We calculated the distance to the site's neighbours and substitution energy of 14 bismuth-doped crystals with PET-OMat-S, using UPET. The table shows the results.

```json
[
  {"crystal": "Ca3GeO", "crystal structure": "Imma", "defect": "Bi-doped, cell of 30 atoms", "mean distance to neighbours (Å)": 3.4446, "substitution energy (eV)": -0.23},
  {"crystal": "Sr2ZrTiO6", "crystal structure": "I4/m", "defect": "Bi-doped, cell of 40 atoms", "mean distance to neighbours (Å)": 2.2137, "substitution energy (eV)": 8.31},
  {"crystal": "ZrGeO4", "crystal structure": "P4/nbm", "defect": "Bi-doped, cell of 24 atoms", "mean distance to neighbours (Å)": 2.1451, "substitution energy (eV)": 3.35},
  {"crystal": "Cd2SeS", "crystal structure": "P3m1", "defect": "Bi-doped, cell of 36 atoms", "mean distance to neighbours (Å)": 2.8174, "substitution energy (eV)": 2.57},
  {"crystal": "RbOs2O6", "crystal structure": "Fd-3m", "defect": "Bi-doped, cell of 36 atoms", "mean distance to neighbours (Å)": 2.2598, "substitution energy (eV)": 0.70},
  {"crystal": "MgTe", "crystal structure": "NiAs type", "defect": "Bi-doped, cell of 48 atoms", "mean distance to neighbours (Å)": 2.9537, "substitution energy (eV)": 2.09},
  {"crystal": "SiGe2Sn3N8", "crystal structure": "Pm", "defect": "Bi-doped, cell of 42 atoms", "mean distance to neighbours (Å)": 2.2167, "substitution energy (eV)": 2.61},
  {"crystal": "Li5TiP3", "crystal structure": "C2/c", "defect": "Bi-doped, cell of 36 atoms", "mean distance to neighbours (Å)": 2.7383, "substitution energy (eV)": 3.22},
  {"crystal": "In2Pt", "crystal structure": "antifluorite", "defect": "Bi-doped, cell of 24 atoms", "mean distance to neighbours (Å)": 2.8593, "substitution energy (eV)": 0.59},
  {"crystal": "HfO2", "crystal structure": "P2_1/c", "defect": "Bi-doped, cell of 24 atoms", "mean distance to neighbours (Å)": 2.2937, "substitution energy (eV)": 8.42},
  {"crystal": "NiSi", "crystal structure": "P2_13", "defect": "Bi-doped, cell of 32 atoms", "mean distance to neighbours (Å)": 2.8065, "substitution energy (eV)": 2.91},
  {"crystal": "MoS2", "crystal structure": "–", "defect": "Bi-doped, sheet, cell of 36 atoms", "mean distance to neighbours (Å)": 2.7284, "substitution energy (eV)": 5.34},
  {"crystal": "AuSb2", "crystal structure": "Pa-3", "defect": "Bi-doped, cell of 24 atoms", "mean distance to neighbours (Å)": 2.9335, "substitution energy (eV)": 0.04},
  {"crystal": "Sc2TeSe2", "crystal structure": "–", "defect": "Bi-doped, sheet, cell of 35 atoms", "mean distance to neighbours (Å)": 3.0578, "substitution energy (eV)": 1.81}
]
```

Bi-doped HfO2 has the highest substitution energy in the table, 8.42 eV, and Bi-doped Ca3GeO has the lowest, -0.23 eV. The substitution energy and the distance to the site's neighbours tend to move in opposite directions: a higher substitution energy usually goes with a smaller distance to the site's neighbours. Compared with Bi-doped RbOs2O6, Bi-doped NiSi has a higher substitution energy (2.91 eV against 0.70 eV) but a larger distance to the site's neighbours (2.8065 Å against 2.2598 Å), which runs against the trend. Although Bi-doped Cd2SeS and Bi-doped SiGe2Sn3N8 are close in substitution energy (2.57 eV against 2.61 eV), their distances to the site's neighbours are clearly apart: 2.8174 Å for Bi-doped Cd2SeS and 2.2167 Å for Bi-doped SiGe2Sn3N8.